## Table of distance to the site's neighbours and density of states near the Fermi level: point defects in crystals that contain hafnium

For 9 point defects in crystals that contain hafnium, the following table gives the distance to the site's neighbours and density of states near the Fermi level. All values were calculated with PBE, using the unnamed code.

| crystal | crystal structure | defect | mean distance to neighbours (Å) | DOS within 0.4 eV of the Fermi level (states/eV per atom) |
|---|---|---|---|---|
| ZrHfNbN3 | Imm2 | 20% Ta | 2.2356 | 0.345 |
| Zr4HfC2N3 | Cm | B-doped, cell of 30 atoms | 2.3343 | 0.254 |
| Zr2Hf3N5 | R-3m | 20% O | 2.3373 | 0.343 |
| Hf5C2N3 | R-3m | S-doped, cell of 30 atoms | 2.5091 | 0.245 |
| Hf3TiC2N2 | P4mm | Se-doped, cell of 32 atoms | 2.5221 | 0.212 |
| ZrHfAl4C5 | R3m | Si-doped, cell of 33 atoms | 2.5365 | 0.178 |
| Hf2Te3S3 | – | Se-doped, sheet, cell of 32 atoms | 2.7095 | 0.209 |
| HfTiSi2Ge2 | F222 | 12.5% Sn | 2.9074 | 0.365 |
| Hf4AlN3 | P6_3/mmc | 16.7% Si | 3.0392 | 0.262 |

The density of states near the Fermi level ranges from 0.178 states/eV per atom for Si-doped ZrHfAl4C5 to 0.365 states/eV per atom for HfTiSi2Ge2 with 12.5% Sn. There is no obvious connection here between distance to the site's neighbours and density of states near the Fermi level. B-doped Zr4HfC2N3 and Zr2Hf3N5 with 20% O have nearly the same distance to the site's neighbours (2.3343 Å and 2.3373 Å), but clearly different density of states near the Fermi level (0.254 states/eV per atom and 0.343 states/eV per atom).